### Density and volume per atom of crystals that contain lithium

The following 13 crystals that contain lithium are listed with their density and volume per atom, as calculated in SIESTA with revPBE. Mean atomic mass is fixed by the formula and is not a calculated quantity.

```
crystal             density (g/cm³)  volume per atom (Å³)  mean atomic mass (u)
LiAl (P4/mmm)                 1.750                 16.09                  17.0
LiAl (Fd-3m)                  1.720                 16.37                  17.0
Li2NbVO6 (R3)                 3.924                 10.74                  25.4
Na2LiNbO4 (P-6m2)             3.219                 13.53                  26.2
Li2AlAgN2 (Pmn2_1)            4.368                 11.20                  29.5
LiRhO2 (Fd-3m)                5.841                 10.08                  35.5
NaLiTaNbO6 (R3)               5.518                 12.03                  40.0
LiAs (P4/mmm)                 3.965                 17.14                  40.9
LiTaO3 (R-3)                  6.574                 11.92                  47.2
LiTaO3 (R-3c)                 7.043                 11.12                  47.2
LiZn3 (P6_3/mmc)              5.946                 14.18                  50.8
LiBiO3 (R-3)                  6.330                 13.85                  52.8
LiAg (CsCl type)              5.699                 16.73                  57.4
```

The table shows a tendency toward a higher density in crystals with a higher mean atomic mass. Against the tendency: mean atomic mass 57.4 u for LiAg and 47.2 u for LiTaO3 (R-3), density 5.699 g/cm³ and 6.574 g/cm³. The density of LiAg is thus lower despite its higher mean atomic mass.

Volume per atom: 16.73 Å³ for LiAg, 11.92 Å³ for LiTaO3 (R-3). This explains why LiAg is less dense than LiTaO3 (R-3) despite its heavier atoms, because density equals mean atomic mass over volume per atom. Of the crystals listed, LiTaO3 (R-3c) has the highest density and LiAl (Fd-3m) the lowest. Of the crystals listed, 3 contain aluminium. Their mean density is 2.613 g/cm³, against 5.406 g/cm³ for the others.